Crystals that contain oxygen: density, band gap and volume per atom

The table lists the density, band gap and volume per atom of 10 crystals that contain oxygen, all calculated with mBEEF in VASP.

| crystal | density (g/cm³) | band gap (eV) | volume per atom (Å³) |
|---|---|---|---|
| VIrO4 (Cmmm) | 8.251 | 0.00 | 10.30 |
| LiAuIr2O6 (R3) | 10.631 | 0.00 | 10.69 |
| SnO2 (P4_2/nmc) | 7.306 | 1.45 | 11.42 |
| La2CuO4 (I4/mmm) | 6.688 | 0.00 | 14.38 |
| IrO2 (rutile) | 11.766 | 0.00 | 10.55 |
| NiO (R-3m) | 6.822 | 2.26 | 9.09 |
| BaO (NiAs type) | 6.146 | 3.13 | 20.71 |
| IrRuO4 (Cmmm) | 9.454 | 0.00 | 10.46 |
| HfVO4 (P-42_1m) | 7.331 | 0.40 | 11.08 |
| GeO2 (P3_121) | 4.110 | 4.19 | 14.09 |

Averaged over the 4 crystals that contain iridium, the band gap comes to 0.00 eV. For the others the mean is 1.91 eV. Taken over the whole table, a smaller band gap is mostly found together with a higher density. An exception is HfVO4 against La2CuO4: HfVO4 has the higher density of the two (7.331 g/cm³ against 6.688 g/cm³), yet its band gap of 0.40 eV is larger than that of La2CuO4 (0.00 eV).